The following table holds calculated distance to the site's neighbours and change in volume per atom for 10 point defects in crystals that contain rhenium. SevenNet was used with SevenNet-l3i5 for all of them.

| crystal | crystal structure | defect | mean distance to neighbours (Å) | change in volume (%) |
|---|---|---|---|---|
| AlRe2 | I4/mmm | Ti-doped, cell of 27 atoms | 2.8538 | 0.60 |
| ReTe2 | Pa-3 | 6.25% Bi | 2.8132 | 1.02 |
| ReMo3 | P4/mmm | 4.17% Ta | 2.7821 | 0.25 |
| ReMoTe2S2 | Imm2 | 25% As | 2.7065 | −1.79 |
| Fe3Re | P6_3/mmc | 25% Ti | 2.5772 | 1.02 |
| Re2N | P6_3/mmc | C-doped, cell of 24 atoms | 2.1822 | 0.17 |
| Sr2MgReO6 | Fm-3m | F-doped, cell of 40 atoms | 2.0826 | 0.55 |
| Re3MoO12 | P4/mmm | F-doped, cell of 32 atoms | 2.0040 | 0.73 |
| ReWO6 | P4/mbm | Nb-doped, cell of 32 atoms | 1.9832 | 0.79 |
| ReO3 | ReO3 type | N-doped, cell of 32 atoms | 1.8515 | 0.32 |

The distance to the site's neighbours does not tell us much about the change in volume per atom here. Group the crystals by whether they contain molybdenum. There are 3 that do, with a mean change in volume per atom of −0.27 %. The others have a mean change in volume per atom of 0.64 %.